The surface energy, density of states near the Fermi level and work function shown here were calculated for 18 films with (100) faces with VASP 6.6.1 at the PBEsol level.

| crystal | crystal structure | film | surface energy (J/m²) | DOS within 0.2 eV of the Fermi level (states/eV per atom) | work function (eV) |
|---|---|---|---|---|---|
| RhO2(100) | rutile | 6.7 Å | 1.8 | 0.927 | 6.33 |
| RuO2(100) | P4_2/mnm | 4.5 Å | 1.7 | 0.937 | 5.42 |
| SiC(100) | Pmma | 4.5 Å | 1.9 | 0.474 | 5.03 |
| PdSi(100) | Pnma | 16.6 Å | 1.8 | 0.352 | 4.98 |
| Si3Ge2C(100) | Imm2 | 5.4 Å | 1.2 | 0.389 | 4.98 |
| NbVSe4(100) | Cmmm | 13.0 Å | 0.5 | 0.736 | 4.87 |
| Ir2RuSi6(100) | I4/mmm | 3.9 Å | 1.4 | 0.516 | 4.76 |
| Cu3Si(100) | I4/mmm | 5.4 Å | 1.7 | 0.417 | 4.76 |
| TaNbAsP(100) | Imm2 | 10.1 Å | 2.7 | 0.496 | 4.74 |
| Si3C(100) | Pmn2_1 | 5.0 Å | 1.4 | 0.184 | 4.56 |
| MoAs2(100) | C2/m | 11.8 Å | 1.3 | 0.586 | 4.55 |
| WMoN2(100) | Imm2 | 5.7 Å | 2.1 | 0.394 | 4.48 |
| Al5Cu(100) | Cmmm | 3.9 Å | 1.2 | 0.581 | 4.43 |
| NbW(100) | Cmmm | 8.0 Å | 3.5 | 0.995 | 3.98 |
| LaRhSi3(100) | I4mm | 10.6 Å | 1.3 | 0.367 | 3.93 |
| ZrTiSi2(100) | P2_1/m | 10.3 Å | 2.0 | 0.576 | 3.65 |
| Ti5VN6(100) | C2/m | 12.6 Å | 1.3 | 0.450 | 3.06 |
| TiSi(100) | Pnma | 9.7 Å | 2.6 | 0.566 | 3.01 |

No crystal in the table exceeds the surface energy of NbW(100), 3.5 J/m², and none falls below that of NbVSe4(100), 0.5 J/m². Compared crystal by crystal, work function and surface energy follow no recognizable pattern. The work function hardly separates NbW(100) (3.98 eV) from LaRhSi3(100) (3.93 eV), while the surface energy does, with 3.5 J/m² against 1.3 J/m².